### Volume per atom, density and minimum direct gap for a set of crystals that contain aluminium

Calculations with PBE+rVV10L in VASP gave the volume per atom, density and minimum direct gap of 15 crystals that contain aluminium, which are listed here.

| crystal | structure | volume per atom (Å³) | density (g/cm³) | minimum direct gap (eV) |
|---|---|---|---|---|
| GaAlP2 | R3m | 20.674 | 3.186 | 1.765 |
| AlBN2 | P3m1 | 8.314 | 3.286 | 4.905 |
| AlAs | zinc blende | 23.347 | 3.624 | 1.795 |
| Sc2AlN3 | P-3m1 | 10.440 | 4.213 | 1.822 |
| GaAlAs2 | R3m | 23.402 | 4.374 | 0.712 |
| Al5Ga2InSb2As6 | Pm | 25.549 | 4.396 | 0.483 |
| ScAlGa2N4 | P-42m | 12.088 | 4.592 | 2.738 |
| GaAlN2 | P3m1 | 11.123 | 4.655 | 2.700 |
| GaAlN2 | R3m | 11.121 | 4.656 | 2.533 |
| LiLu4AlS8 | F-43m | 22.458 | 5.230 | 1.256 |
| InAlN2 | P3m1 | 13.153 | 5.359 | 0.849 |
| Y2AlN3 | P-3m1 | 12.542 | 5.446 | 1.470 |
| AlGa2N3 | P-3m1 | 9.234 | 6.247 | 2.442 |
| YAlInN3 | P3m1 | 11.986 | 6.297 | 1.899 |
| La2LuAlO6 | R3 | 14.013 | 6.823 | 4.228 |

In these data, the volume per atom gives no clear indication of the density. Density equals the mean atomic mass divided by the volume per atom. With the mass in u and the volume in Å³, multiplying by 1.6605 gives the density in g/cm³. Down one group of the periodic table, the series GaAlN2 (R3m) 4.656 g/cm³, GaAlP2 3.186 g/cm³, GaAlAs2 4.374 g/cm³ shows no consistent direction in the density. Although ScAlGa2N4 and YAlInN3 differ little in volume per atom, with 12.088 Å³ and 11.986 Å³, the density is 4.592 g/cm³ for ScAlGa2N4 and 6.297 g/cm³ for YAlInN3.